The following values of distance to the site's neighbours and change in volume per atom were obtained by calculation for 10 point defects in crystals that contain zinc. All calculations used MACE-MPA-0 as implemented in MACE.

| crystal | crystal structure | defect | mean distance to neighbours (Å) | change in volume (%) |
|---|---|---|---|---|
| Mg3Zn5O8 | Imm2 | Cd-doped, cell of 32 atoms | 2.200 | 2.30 |
| Mg2Zn3O5 | R3m | 16.7% Mn | 2.058 | 1.20 |
| MgZn2CdS4 | R3m | 6.25% P | 2.381 | 0.83 |
| MgZnGeO4 | C2/m | 6.25% N | 1.749 | 0.41 |
| HfZn2 | cubic Laves | Zr-doped, cell of 24 atoms | 3.085 | 0.24 |
| MgZnO2 | R-3m | Al-doped, cell of 32 atoms | 1.986 | 0.02 |
| ZnO | I4/mmm | N-doped, −0.8% biaxial strain in the (001) plane, cell of 32 atoms | 2.080 | −0.19 |
| V2Zn3O8 | Cmce | Ga-doped, cell of 26 atoms | 2.039 | −0.57 |
| ZrZnNi4 | F-43m | Nb-doped, cell of 24 atoms | 2.807 | −1.29 |
| MgZn3Cd2O6 | P3m1 | 16.7% Al | 1.900 | −1.35 |

The largest change in volume per atom in the table is that of Cd-doped Mg3Zn5O8, at 2.30 %, and the smallest is that of MgZn3Cd2O6 with 16.7% Al, at −1.35 %. The values of the distance to the site's neighbours and of the change in volume per atom appear unrelated in this table. A mean change in volume per atom of 0.57 % is found for the 6 crystals that contain magnesium, and one of −0.45 % for the others. The distance to the site's neighbours of Mg2Zn3O5 with 16.7% Mn is 2.058 Å and that of Ga-doped V2Zn3O8 is 2.039 Å, almost equal. Their change in volume per atom, however, differs clearly: 1.20 % against −0.57 %.